# The formation energy and density of crystals of space group Immm that contain oxygen

The table lists the formation energy and density of 7 crystals of space group Immm that contain oxygen, calculated with r2SCAN in the unnamed plane-wave code.

```
crystal    formation energy (eV/atom)  density (g/cm³)
TiSi3O8                        -2.913              4.3
Si3SnO8                        -2.498              5.2
TiSn3O8                        -2.208              6.3
TiGe3O8                        -2.166              5.7
La2TaN3O                       -2.025              8.3
IrW3O8                         -1.743             10.9
SiSnPb2O8                      -1.536              8.0
```

As a tendency, a higher density goes with a higher formation energy. A few crystals may depart from it. Not every pair follows the tendency. TiSn3O8 has the higher density (6.3 g/cm³, compared with 5.7 g/cm³ for TiGe3O8), yet its formation energy is lower (-2.208 eV/atom, compared with -2.166 eV/atom). Averaged over the 3 crystals that contain titanium, the formation energy comes to -2.429 eV/atom, compared with -1.951 eV/atom for the rest.